**Computed effective hole mass, effective electron mass and mean nearest-neighbour distance, crystals that contain gallium**

Here we list 15 crystals that contain gallium together with their effective hole mass, effective electron mass and mean nearest-neighbour distance. The values are results of HSE06 calculations that we run in VASP. Unlike the other values, the mean atomic mass follows directly from the formula.

```
crystal	hole mass (mₑ)	electron mass (mₑ)	mean nearest-neighbour distance (Å)	mean atomic mass (u)
GaCuO2 (R-3m)	2.31	0.46	1.89	41.3
Li2Ga2TeO3 (C2)	1.36	0.35	1.95	41.1
GaInAg2O4 (P2/m)	0.71	0.33	2.05	58.0
Li2Ga2TeS3 (C2)	0.61	0.34	2.37	47.1
AlGaTl2Se4 (I-42m)	0.54	0.30	2.62	102.7
GaBN2 (P-4m2)	0.54	0.44	1.70	27.1
GaAuS2 (R-3m)	0.53	0.27	2.33	82.7
Li2Ga2TeSe3 (C2)	0.46	0.26	2.48	64.7
GaAuS2 (I-42d)	0.36	0.12	2.35	82.7
Ga4Ge2SeS (I-4)	0.26	0.07	2.45	66.9
AlGaCu2Te4 (Pc)	0.26	0.14	2.61	91.8
Ga2BP3 (Imm2)	0.26	0.33	2.11	40.5
GaAgTe2 (I-42d)	0.21	0.10	2.68	108.2
GaIn6P7 (R3)	0.19	0.09	2.49	69.7
GaIn6Sb7 (R3)	0.05	0.02	2.77	115.1
```

As a rule, where the effective hole mass is larger, the effective electron mass is larger too. One departure is seen for Li2Ga2TeSe3, whose effective hole mass of 0.46 mₑ is larger than the 0.26 mₑ of Ga2BP3, while its effective electron mass of 0.26 mₑ is smaller than the 0.33 mₑ of Ga2BP3. GaInAg2O4 and GaBN2 likewise go against it. With 0.71 mₑ, GaInAg2O4 has a larger effective hole mass than GaBN2 with 0.54 mₑ, yet the effective electron mass of GaInAg2O4 (0.33 mₑ) is smaller than that of GaBN2 (0.44 mₑ). The 3 crystals that contain oxygen have a mean effective electron mass of 0.38 mₑ, the others one of 0.21 mₑ.